The table gives band gap and formation energy of 11 crystals of space group R3 that contain germanium. These are calculated values, obtained with LDA in SIESTA 5.4.2. The calculations do not give the mean atomic mass. The formula fixes it.

| crystal | band gap (eV) | formation energy (eV/atom) | mean atomic mass (u) |
|---|---|---|---|
| Ni4Si3Ge | 0.0 | -0.43 | 49.0 |
| Ti4Si3Ge | 0.0 | -0.58 | 43.5 |
| Ir4Si3Ge | 0.0 | -0.53 | 115.7 |
| Co4Si3Ge | 0.0 | -0.65 | 49.1 |
| Ru4Si3Ge | 0.2 | -0.56 | 70.1 |
| ZnGeSn2O6 | 0.8 | -1.67 | 47.1 |
| HfZnGeSnO6 | 1.9 | -2.28 | 53.1 |
| Hf2ZnGeO6 | 2.3 | -2.90 | 59.1 |
| MgCdGe2O6 | 2.4 | -2.12 | 37.8 |
| MgZnGe2O6 | 3.0 | -2.30 | 33.1 |
| Mg2SiGeO6 | 4.6 | -2.91 | 24.5 |

Crystals with a larger band gap mostly have a lower formation energy. Ru4Si3Ge and Co4Si3Ge go against this. Ru4Si3Ge has the larger band gap (0.2 eV against 0.0 eV), yet its formation energy is higher: -0.56 eV/atom against -0.65 eV/atom.

The 6 crystals that contain oxygen have a mean formation energy of -2.36 eV/atom. The others average -0.55 eV/atom. The formation energy of Ni4Si3Ge is the highest in the set (-0.43 eV/atom). The formation energy of Mg2SiGeO6 is the lowest (-2.91 eV/atom).